**Crystals that contain carbon, maximum zone-centre phonon frequency without LO shift, Poisson's ratio and elastic constant C13**

Table of maximum zone-centre phonon frequency without LO shift, Poisson's ratio and elastic constant C13 for 14 crystals that contain carbon. The calculations were done in UPET with PET-MAD-S 1.6.

\begin{tabular}{lrrr}
\hline
crystal & max. phonon at Γ, no LO shift (cm⁻¹) & Poisson's ratio & C13 (GPa) \\
\hline
Ti2Al3C4 (P6\_3/mmc) & 903.43 & 0.1742 & 66.0 \\
HfTi2C3 (I4/mmm) & 660.92 & 0.1923 & 92.7 \\
ZrTiC2 (I4\_1/amd) & 588.77 & 0.1988 & 97.8 \\
TiW2CN2 (P-6m2) & 637.18 & 0.2104 & 125.4 \\
Ti4AlSbC2 (P-6m2) & 603.79 & 0.2210 & 69.2 \\
TaMoC2 (P-6m2) & 676.01 & 0.2354 & 112.3 \\
Ti2Si3C5 (R3m) & 846.67 & 0.2591 & 97.1 \\
Zr2Nb3C2N3 (I4mm) & 603.89 & 0.2622 & 99.2 \\
VMoC2 (R-3m) & 679.72 & 0.2659 & 192.4 \\
AlW3C2 (P6\_3/mmc) & 671.77 & 0.2863 & 189.0 \\
Ta3VC2 (P3m1) & 628.32 & 0.2868 & 144.3 \\
Ta4NbC5 (P-6m2) & 577.80 & 0.3045 & 127.8 \\
ZrTa2SiC4 (P3m1) & 800.02 & 0.3053 & 143.0 \\
Ta2GeC (R-3m) & 628.97 & 0.3244 & 107.3 \\
\hline
\end{tabular}

Poisson's ratio and elastic constant C13 tend to go up together here: where the Poisson's ratio is higher, the elastic constant C13 is mostly higher as well. Compare Ta2GeC with VMoC2: Poisson's ratio is 0.3244 and 0.2659, elastic constant C13 is 107.3 GPa and 192.4 GPa. So Ta2GeC has the higher Poisson's ratio but the lower elastic constant C13. Mean Poisson's ratio: 0.2093 for the 6 crystals that contain titanium, 0.2838 for all others.